For 12 crystals of space group R3c, the table gives the lattice parameter a and density obtained from PBEsol calculations in CP2K.

<table>
<tr><th>crystal</th><th>a (Å)</th><th>density (g/cm³)</th></tr>
<tr><td>ZnSiO3</td><td>4.88</td><td>5.524</td></tr>
<tr><td>MgSiO3</td><td>4.89</td><td>3.908</td></tr>
<tr><td>AlGaO3</td><td>4.92</td><td>5.198</td></tr>
<tr><td>ZnGeO3</td><td>5.08</td><td>6.284</td></tr>
<tr><td>LiTaO3</td><td>5.15</td><td>7.472</td></tr>
<tr><td>AlInO3</td><td>5.18</td><td>6.079</td></tr>
<tr><td>ScGaO3</td><td>5.19</td><td>5.048</td></tr>
<tr><td>LuAlO3</td><td>5.22</td><td>8.210</td></tr>
<tr><td>ZnSnO3</td><td>5.34</td><td>6.620</td></tr>
<tr><td>ScBiO3</td><td>5.74</td><td>7.311</td></tr>
<tr><td>RuBiO3</td><td>5.78</td><td>9.844</td></tr>
<tr><td>LaBiO3</td><td>6.25</td><td>7.629</td></tr>
</table>

At 9.844 g/cm³, the density of RuBiO3 is the highest in the set. That of MgSiO3, 3.908 g/cm³, is the lowest. The density and the lattice parameter a tend to rise together: crystals with a higher density mostly show a larger lattice parameter a.

An exception is ZnGeO3 against ScGaO3: ZnGeO3 has the higher density of the two (6.284 g/cm³ against 5.048 g/cm³), yet its lattice parameter a of 5.08 Å is smaller than that of ScGaO3 (5.19 Å). For ZnSiO3 5.524 g/cm³, ZnGeO3 6.284 g/cm³, ZnSnO3 6.620 g/cm³, which differ only in one element taken further down its group, the density goes up at each step. Averaged over the 3 crystals that contain bismuth, the density comes to 8.261 g/cm³. For the others the mean is 6.038 g/cm³.